Values of volume per atom, density and net spin moment per atom in a set of crystals that contain tungsten

The table lists the volume per atom, density and net spin moment per atom of 7 crystals that contain tungsten, calculated with PBE+D3(BJ) in the unnamed plane-wave code.

| crystal | structure | volume per atom (Å³) | density (g/cm³) | net moment per atom (μB) |
|---|---|---|---|---|
| ReW3Se3S5 | P3m1 | 18.30 | 8.6 | 0.045 |
| NbVW2S8 | Pmm2 | 17.52 | 6.1 | 0.104 |
| VWSe2S2 | P3m1 | 18.24 | 6.9 | 0.133 |
| ReW2MoS8 | P-6m2 | 17.30 | 7.3 | 0.030 |
| ReWSe4 | P-6m2 | 19.57 | 9.7 | 0.054 |
| VWSeS3 | P3m1 | 17.63 | 6.4 | 0.136 |
| VW3Se8 | P3m1 | 19.76 | 8.6 | 0.069 |

A larger volume per atom mostly goes with a higher density, though not in every case. Exceptions exist. One is VWSeS3, whose volume per atom of 17.63 Å³ is larger than the 17.30 Å³ of ReW2MoS8, while its density of 6.4 g/cm³ is lower than the 7.3 g/cm³ of ReW2MoS8. Density follows from two quantities: the mean atomic mass and the volume per atom. Their ratio, in u per Å³, becomes g/cm³ when multiplied by 1.6605. The largest volume per atom in the table belongs to VW3Se8 (19.76 Å³), the smallest volume per atom to ReW2MoS8 (17.30 Å³).